For 15 point defects in crystals that contain potassium, the distance to the site's neighbours, maximum atomic spin moment and change in volume per atom were calculated with PBEsol. The calculations were run in Quantum ESPRESSO 7.5, and the results are collected in the table.

| crystal | crystal structure | defect | mean distance to neighbours (Å) | max. spin moment of an atom (μB) | change in volume (%) |
|---|---|---|---|---|---|
| RbKNb2O6 | Amm2 | 8.33% N | 2.01 | 0.52 | 17.6 |
| K9Te3H2F | P-3m1 | Cl-doped, cell of 30 atoms | 3.59 | 0.02 | 3.0 |
| KLaTi2O6 | P4/mmm | 16.7% N | 1.95 | 0.54 | 2.2 |
| K2O | antifluorite | N-doped, cell of 24 atoms | 2.81 | 0.84 | 1.8 |
| KNaMg2F6 | P4/mmm | 8.33% O | 2.00 | 0.75 | 1.0 |
| KNbO3 | R3m | Hf-doped, cell of 35 atoms | 2.07 | 0.06 | 1.0 |
| KCr2TlF6 | Fm-3m | Pb-doped, cell of 40 atoms | 2.79 | 3.23 | 0.9 |
| KBe2BO3F2 | R32 | N-doped, cell of 36 atoms | 1.44 | 0.40 | 0.6 |
| KMgF3 | cubic perovskite | Hg-doped, cell of 35 atoms | 2.85 | 0.41 | 0.2 |
| KBr | CsCl type | Se-doped, cell of 32 atoms | 3.40 | 0.64 | 0.1 |
| K2PdBr4 | P4/mmm | 25% Cu | 2.41 | 0.42 | −0.3 |
| K2MoO4 | spinel | 12.5% V | 1.72 | 0.21 | −0.4 |
| K2OsBr6 | Fm-3m | Cl-doped, cell of 36 atoms | 2.33 | 1.09 | −0.6 |
| K2PtI6 | P4/mnc | Se-doped, cell of 36 atoms | 2.44 | 0.35 | −0.6 |
| Rb2KFeF6 | Fm-3m | Sr-doped, cell of 40 atoms | 2.37 | 3.81 | −0.8 |

Of all crystals in the table, Sr-doped Rb2KFeF6 has the smallest change in volume per atom (−0.8 %) and RbKNb2O6 with 8.33% N the largest (17.6 %). The maximum atomic spin moment cannot be told from the change in volume per atom here, since no clear relation between the two is found.